Work function and density of states near the Fermi level of films that contain silicon

Calculated work function and density of states near the Fermi level of 8 films that contain silicon are given below. Method: BLYP. Program: SIESTA 5.4.2. All crystal structures come from a prior relaxation with r2SCAN.

```
crystal         crystal structure    film  work function (eV)  DOS within 0.2 eV of the Fermi level (states/eV per atom)
Si6GeC(11-20)                 R3m   9.2 Å               4.459                                                       0.26
TiTaSi2(11-20)               R-3m   5.4 Å               3.864                                                       0.93
NiSi(001)                   P2_13  11.2 Å               4.194                                                       0.34
Sc2AlSi2(100)              P4/mbm  13.1 Å               2.840                                                       0.49
VMo4Si2Ge(101)             I4/mcm  10.8 Å               3.746                                                       0.82
CoNi3Si4(110)              Pmc2_1   8.5 Å               4.126                                                       0.42
BaSi(100)                    Cmcm  12.3 Å               1.395                                                       0.62
Pd2SiGe(010)               Pmc2_1   6.2 Å               3.852                                                       0.44
```

In most cases, the larger the work function, the lower the density of states near the Fermi level. Compare TiTaSi2(11-20) and Sc2AlSi2(100): work function 3.864 eV against 2.840 eV, density of states near the Fermi level 0.93 states/eV per atom against 0.49 states/eV per atom. Here the larger work function comes with a density of states near the Fermi level that is higher. The density of states near the Fermi level of TiTaSi2(11-20), 0.93 states/eV per atom, is the highest in the table. That of Si6GeC(11-20), 0.26 states/eV per atom, is the lowest.